VASP 6.6.1 was used to compute the change in volume per atom and density of states near the Fermi level of 13 point defects in crystals that contain tungsten with PBEsol. The table collects the results.

| crystal | crystal structure | defect | change in volume (%) | DOS within 0.4 eV of the Fermi level (states/eV per atom) |
|---|---|---|---|---|
| FeW3 | Fm-3m | Ni-doped, cell of 32 atoms | −1.261 | 0.811 |
| TaW | Cmmm | 6.25% Fe | −0.941 | 0.680 |
| W2Mo3N5 | P-6m2 | 20% P | 7.305 | 0.566 |
| TaVWN3 | P-6 | 16.7% Nb | −0.024 | 0.560 |
| WMo5 | P2/m | 25% Ta | 0.336 | 0.558 |
| HfW2 | cubic Laves | Mo-doped, cell of 24 atoms | −1.066 | 0.470 |
| Ti4WC5 | R-3m | 20% S | 9.242 | 0.460 |
| Nb3W3C5 | Cm | 11.1% Sc | 0.123 | 0.378 |
| ZrAl6W | C2/m | 5.56% Sn, +1% biaxial strain in the (001) plane | 0.767 | 0.301 |
| WSi2 | I4/mmm | 25% Ga, −0.5% biaxial strain in the (001) plane | 2.653 | 0.283 |
| Al5CuWMo | P4/mmm | Co-doped, cell of 32 atoms | −0.912 | 0.229 |
| ReWO6 | P4/mmm | 4.17% Cl | 0.183 | 0.216 |
| WMoC2 | Pmm2 | N-doped, cell of 32 atoms | −0.232 | 0.154 |

In this set, the density of states near the Fermi level does not track the change in volume per atom. The two seem unrelated. Ti4WC5 with 20% S has the largest change in volume per atom in the table, at 9.242 %. Ni-doped FeW3 has the smallest, at −1.261 %.